# Maximum shift of a host atom, outward shift of the neighbours and defect formation energy of point defects in crystals that contain cadmium

A table of 9 point defects in crystals that contain cadmium is given below, with the maximum shift of a host atom, outward shift of the neighbours and defect formation energy of each. These quantities were computed with PBEsol, and VASP was used for the calculations.

```
crystal      crystal structure                                                defect  max. shift of a host atom (Å)  mean outward shift of neighbours (Å)  defect formation energy (eV)
MgCd2Hg3Te6               P3m1            Cd vacancy (site 2 of 2), cell of 35 atoms                          0.421                                 -0.29                           2.3
CdRh2Sn                Heusler                          Cd vacancy, cell of 31 atoms                          0.072                                 -0.01                           0.8
Zn2Cd4Se3S3               P3m1  Se vacancy (next to 1 Cd and 3 Zn), cell of 35 atoms                          0.835                                 -0.05                           3.2
Mg2ZnCd2Te5                 Cm     Zn-on-Cd antisite (site 1 of 2), cell of 30 atoms                          0.159                                 -0.15                           0.0
CdAg3                 P6_3/mmc                   Ag-on-Cd antisite, cell of 24 atoms                          0.016                                 -0.01                           0.0
Zn3Cd3SeS5                P3m1            Zn vacancy (site 3 of 3), cell of 35 atoms                          0.254                                  0.04                           4.0
MgCdSe2                  I-42d                   Mg-on-Cd antisite, cell of 32 atoms                          0.060                                 -0.06                          -1.3
MgGa4CdO8                F-43m                   Cd-on-Ga antisite, cell of 28 atoms                          0.236                                  0.19                           4.1
Cd2SnO4                   Imma            Cd vacancy (6-fold site), cell of 27 atoms                          0.146                                  0.10                           5.0
```

In general, the defect formation energy tends to be higher where the outward shift of the neighbours is larger. This is a tendency, not a strict rule. The trend does not hold everywhere. Compared with the Cd vacancy in MgCd2Hg3Te6, the Ag-on-Cd antisite in CdAg3 has a larger outward shift of the neighbours (-0.01 Å against -0.29 Å), but its defect formation energy is lower (0.0 eV against 2.3 eV).

The defects are neutral, and their energies are given for atoms exchanged with the pure elements.